The table lists the band gap, birefringence and c-axis lattice thermal conductivity at 300 K of 7 crystals that contain oxygen, calculated with PBEsol in Quantum ESPRESSO.

| crystal | band gap (eV) | birefringence, extraordinary less ordinary index | c-axis lattice thermal conductivity at 300 K (W/(m K)) |
|---|---|---|---|
| GeO2 (P3_121) | 3.38 | 0.0335 | 9.39 |
| BeO (P4_2/mnm) | 7.10 | -0.0144 | 301.42 |
| LiAlO2 (P4_12_12) | 4.64 | -0.0207 | 19.39 |
| GaBO3 (R-3c) | 4.17 | -0.1098 | 16.73 |
| TiO2 (I4_1/amd) | 2.10 | -0.1117 | 5.77 |
| CaSb2O6 (P-31m) | 2.81 | -0.2006 | 4.92 |
| NaScO2 (R-3m) | 4.04 | -0.2746 | 5.93 |

In general, the c-axis lattice thermal conductivity at 300 K rises with the birefringence, although not in every case. Counter to this tendency, the c-axis lattice thermal conductivity at 300 K of GeO2 (9.39 W/(m K)) is lower than that of LiAlO2 (19.39 W/(m K)), even though the birefringence of GeO2 is higher (0.0335 vs -0.0207). The birefringence ranges from -0.2746 for NaScO2 to 0.0335 for GeO2.